Distance to the site's neighbours and change in volume per atom for point defects in crystals that contain antimony

I calculated the distance to the site's neighbours and change in volume per atom for 9 point defects in crystals that contain antimony with PBEsol, using VASP, and list the results below.

```
crystal	crystal structure	defect	mean distance to neighbours (Å)	change in volume (%)
Al5GaSb2As4	Cm	Ge-doped, cell of 24 atoms	2.558	0.954
Au5Sb	R32	Cd-doped, cell of 24 atoms	2.912	-1.442
FeSbO3	R3c	Pb-doped, cell of 30 atoms	2.509	-0.949
In2Au2BiSb	P-4m2	25% Sn	2.845	0.686
GaInSb2	R3m	25% Zn, −1.5% biaxial strain in the (0001) plane	2.607	-1.775
AlIn3SbAsP2	Pm	16.7% Zn	2.497	-3.892
Ga6Sb5As	Cm	Cd-doped, cell of 36 atoms	2.731	0.543
Mg4InSb	R-3m	Ga-doped, cell of 24 atoms	2.799	-2.399
LiLaSb2	P4/nmm	Y-doped, cell of 32 atoms	3.366	-1.048
```

In this set, knowing the change in volume per atom of a crystal tells little about its distance to the site's neighbours.